# Crystals that contain carbon: transverse speed of sound, mean nearest-neighbour distance and longitudinal speed of sound

The transverse speed of sound, mean nearest-neighbour distance and longitudinal speed of sound of 10 crystals that contain carbon were calculated with MACE-MPA-0 in MACE, and the results are collected in the following table.

```
crystal,structure,transverse speed of sound (km/s),mean nearest-neighbour distance (Å),longitudinal speed of sound (km/s)
CrMoC2,P-3m1,5.090,2.105,9.4
ZrTiC2,P4/mmm,5.510,2.282,9.1
Sc2CN,P4/mmm,5.113,2.311,8.8
Si3GeC2,I-4m2,4.175,1.995,7.8
TaMo2CN2,Amm2,3.808,2.184,7.5
Sc5MnAl2C2,I4/mmm,4.619,2.345,7.5
TaVWC3,Imm2,3.591,2.127,6.7
Si14Ge4SnC,P1,3.415,2.274,6.0
Ti2SiC,Pmm2,2.159,2.281,6.0
HfMoCN,R3m,3.177,2.211,5.9
```

- Among these crystals, ZrTiC2 has the highest transverse speed of sound (5.510 km/s) and Ti2SiC the lowest transverse speed of sound (2.159 km/s).
- A higher longitudinal speed of sound is, for most entries, accompanied by a higher transverse speed of sound.
- This does not apply to every pair. CrMoC2 has a higher longitudinal speed of sound than ZrTiC2 (9.4 km/s and 9.1 km/s) and nevertheless a lower transverse speed of sound (5.090 km/s and 5.510 km/s).
- For the crystals that contain silicon, 3 in number, the transverse speed of sound averages 3.250 km/s. The others average 4.415 km/s.